## Crystals of three elements: calculated band gaps

The table lists the band gaps of 11 crystals of three elements, calculated with revPBE+D3(BJ) in Quantum ESPRESSO 7.5. All crystal structures had previously been relaxed using PBE+D3(BJ). Unlike the other columns, the mean atomic mass is not calculated but taken from the formula.

| crystal | mean atomic mass (u) | band gap (eV) |
|---|---|---|
| SiSn3Te8 (P-3m1) | 117 | 0.000 |
| SrH4O3 (Pmc2_1) | 17 | 4.738 |
| Si4GeC7 (P-6) | 22 | 0.295 |
| Bi4Te3S3 (R3m) | 131 | 0.317 |
| SiSn3Se8 (P-3m1) | 85 | 0.261 |
| Li3AgO8 (Amm2) | 21 | 0.000 |
| Bi3SbS6 (R3m) | 94 | 0.499 |
| BiSbS3 (R3m) | 85 | 0.437 |
| Bi3SbTe6 (R3m) | 151 | 0.190 |
| HgPbTe2 (R3m) | 166 | 0.305 |
| BiSb3S6 (R3m) | 77 | 0.329 |

Sorting by the mean atomic mass gives no clear order in the band gap.